Collected below are the shear modulus, elastic constant C44 and Debye temperature of 10 crystals that contain germanium, obtained from PBE calculations carried out with VASP.

```
crystal             shear modulus (GPa)  C44 (GPa)  elastic Debye temperature (K)
NbGe2Sn (P-4m2)                    5.64        4.4                          115.4
Ge2SeS (P4/mmm)                   46.07       31.9                          360.4
GePb4C3 (P-43m)                   31.73       39.7                          225.1
Cu3Ge (Cu3Au type)                41.00       49.0                          314.2
SiGe3 (P-4m2)                     51.69       61.8                          393.6
Cd2GeSnO6 (R3)                    74.56       70.4                          469.4
GeC (rock salt)                  106.30      126.9                          601.1
GeO2 (P4_2/mnm)                  122.18      130.1                          701.6
WSiGe (I4mm)                     154.82      163.4                          507.5
GeC (zinc blende)                147.32      184.8                          719.5
```

Broadly speaking, elastic constant C44 and shear modulus move together: the crystals whose elastic constant C44 is higher mostly show a higher shear modulus. The tendency is not without exceptions. Thus GePb4C3 has a higher elastic constant C44 than Ge2SeS (39.7 GPa against 31.9 GPa), yet its shear modulus is lower: 31.73 GPa compared with 46.07 GPa. The elastic constant C44 ranges from 4.4 GPa for NbGe2Sn to 184.8 GPa for GeC (zinc blende).